### Results for crystals that contain zirconium: minimum direct gaps

The following table gives calculated values for 11 crystals that contain zirconium: the minimum direct gaps, obtained with HSE06 in VASP. These calculations use structures that had already been relaxed with r2SCAN. Note on the mass column: these values follow from the formulas and are not calculated results. Calculations of this kind do not show whether all of these crystals can be made, and some of them exist only on paper.

| crystal | structure | mean atomic mass (u) | minimum direct gap (eV) |
|---|---|---|---|
| ZrS2 | Fd-3m | 51.78 | 1.25 |
| Zr3N4 | I-43d | 47.10 | 1.58 |
| ZrSO | P4/nmm | 46.43 | 1.68 |
| ZrTiO4 | Pmmm | 33.85 | 3.42 |
| ZrTiPb2O6 | Fm-3m | 64.95 | 3.56 |
| ZrHfSi2O8 | Pmmm | 37.82 | 3.61 |
| ZrHfTi2O8 | C2/m | 41.12 | 3.65 |
| Zr2HfTiO8 | Cmm2 | 44.73 | 4.26 |
| ZrHfSnO6 | P3m1 | 53.82 | 4.64 |
| SrCaZrHfO6 | F-43m | 49.34 | 5.07 |
| La2Zr2O7 | Fd-3m | 52.02 | 5.60 |

With 5.60 eV, the minimum direct gap of La2Zr2O7 is the largest in the table. The minimum direct gap of ZrS2, 1.25 eV, is the smallest. No clear connection between the minimum direct gap and the mean atomic mass can be read from this table. Compare ZrTiPb2O6 and ZrHfSi2O8. With a minimum direct gap of 3.56 eV and 3.61 eV, they are almost alike in this respect, yet the mean atomic mass is 64.95 u for ZrTiPb2O6 and 37.82 u for ZrHfSi2O8.